Listed below are 10 films that contain nickel together with their work function, maximum atomic spin moment and surface energy, as calculated with PBEsol in GPAW.

\begin{tabular}{lrrrrr}
\hline
crystal & crystal structure & film & work function (eV) & max. spin moment of an atom (μB) & surface energy (J/m²) \\
\hline
MnCoNi(11-20) & P3m1 & 3.6 Å & 4.281 & 3.717 & 2.897 \\
CoNi(10-10) & R-3m & 4.9 Å & 4.777 & 1.864 & 2.819 \\
MnFe2Ni3(001) & P2/m & 18.2 Å & 5.045 & 2.789 & 2.545 \\
Mn2CoNi(110) & P4/mmm & 4.0 Å & 4.702 & 3.190 & 2.433 \\
CoNiCu(010) & Imm2 & 3.5 Å & 4.942 & 1.793 & 2.384 \\
NiPt(11-20) & WC type & 9.4 Å & 5.037 & 0.859 & 2.239 \\
AlNi3(111) & Cu3Au type & 8.1 Å & 4.928 & 0.290 & 2.196 \\
CoNi2Cu(110) & Pmm2 & 6.0 Å & 5.108 & 1.789 & 2.146 \\
MnCoNiPt(110) & Pmm2 & 8.5 Å & 5.031 & 3.571 & 2.073 \\
FeNi2Pt(110) & Pmmm & 4.2 Å & 5.223 & 2.970 & 2.058 \\
\hline
\end{tabular}

The work function is largest for FeNi2Pt(110) (5.223 eV) and smallest for MnCoNi(11-20) (4.281 eV). There is a general tendency for the work function to be smaller where the surface energy is higher. A counterexample is provided by MnFe2Ni3(001) and AlNi3(111). With a surface energy of 2.545 J/m², MnFe2Ni3(001) lies above AlNi3(111) at 2.196 J/m², but its work function, at 5.045 eV, is larger than the 4.928 eV found for AlNi3(111).